The table lists maximum gap near the Fermi level and maximum atomic spin moment for 7 point defects in crystals that contain sulfur. All values were calculated with r2SCAN in VASP. The crystal structures were relaxed beforehand with PBE+D3(BJ).

```
crystal,crystal structure,defect,max. gap near the Fermi level (eV),max. spin moment of an atom (μB)
BiSCl,Pnma,"Cl vacancy, cell of 23 atoms",1.334,0.146
MoS2,P6_3/mmc,"Bi-doped, cell of 24 atoms",0.568,0.164
WSeS,C2/m,"Bi-doped, cell of 24 atoms",0.692,0.218
TiSnS4,P-3m1,"N-doped, −0.8% biaxial strain in the (0001) plane, cell of 24 atoms",0.521,0.293
ZrSnS4,P2/m,6.25% P,0.313,0.320
SbSI,Pnma,"Te-doped, cell of 24 atoms",1.041,0.414
PtSn2S6,P-3m1,"N-doped, cell of 36 atoms",0.812,0.618
```

In this table, maximum gap near the Fermi level and maximum atomic spin moment show no clear relation. Of the crystals listed, 3 contain tin. For them the maximum gap near the Fermi level averages 0.549 eV. The remaining crystals average 0.909 eV.